### Calculated Fermi velocity and formation energy for crystals that contain phosphorus

Below you will find 9 crystals that contain phosphorus, each with its Fermi velocity and formation energy as calculated in VASP 6.6.1 with SCAN.

```
crystal  structure  mean Fermi velocity (×10⁵ m/s)  formation energy (eV/atom)
NbP      rock salt                           7.247                     -0.6115
WP         WC type                           7.250                     -0.3257
ScP2        P6/mmm                           8.766                     -0.5051
NaP         P4/mmm                          11.381                     -0.1435
AlP      rock salt                           6.401                     -0.3865
TaVP2         Imm2                           2.705                     -0.8786
AlP        WC type                          12.508                     -0.1535
Sc2PSe        R-3m                           5.659                     -1.8299
MoP        WC type                           6.590                     -0.6529
```

As a rough guide, the crystals whose Fermi velocity is higher are mostly also the ones whose formation energy is higher. An example that does not fit is NbP, whose Fermi velocity of 7.247 ×10⁵ m/s is higher than the 6.401 ×10⁵ m/s of AlP (rock salt), while its formation energy, at -0.6115 eV/atom, is lower than the -0.3865 eV/atom of AlP (rock salt). AlP (WC type) has the highest Fermi velocity in the table, at 12.508 ×10⁵ m/s. The lowest Fermi velocity belongs to TaVP2, at 2.705 ×10⁵ m/s.